The table below lists the density of states near the Fermi level and formation energy of 9 crystals that contain manganese, calculated with PBEsol in VASP 6.6.1. The column for the mean atomic mass is derived from the formula of each crystal rather than from the calculations.

| crystal | structure | DOS within 0.2 eV of the Fermi level (states/eV per atom) | mean atomic mass (u) | formation energy (eV/atom) |
|---|---|---|---|---|
| MnCrAs2 | Pnnm | 0.638 | 64.2 | -0.2007 |
| TiMnZnPb | Pmm2 | 0.832 | 93.8 | 0.1852 |
| YMnC | P4/nmm | 0.919 | 52.0 | -0.3177 |
| MnSb | NiAs type | 0.755 | 88.3 | -0.0017 |
| Mn4Co2SiGe | P-4m2 | 0.779 | 54.8 | -0.3109 |
| MnCrTe2 | Pmma | 0.645 | 90.5 | 0.0118 |
| SrMn2O3 | Cmmm | 0.366 | 40.9 | -1.8644 |
| Mn2PtMo | F-43m | 1.137 | 100.2 | 0.1172 |
| V3Mn3Si2 | Pm | 0.855 | 46.7 | -0.4825 |

Of the crystals in the table, TiMnZnPb has the highest formation energy (0.1852 eV/atom) and SrMn2O3 the lowest (-1.8644 eV/atom). A tendency can be observed for the formation energy to be higher in crystals whose mean atomic mass is higher, though not without exceptions. The tendency does not hold for Mn2PtMo and TiMnZnPb. The mean atomic mass is 100.2 u for Mn2PtMo and 93.8 u for TiMnZnPb, but the formation energy of Mn2PtMo, 0.1172 eV/atom, is lower than the 0.1852 eV/atom of TiMnZnPb.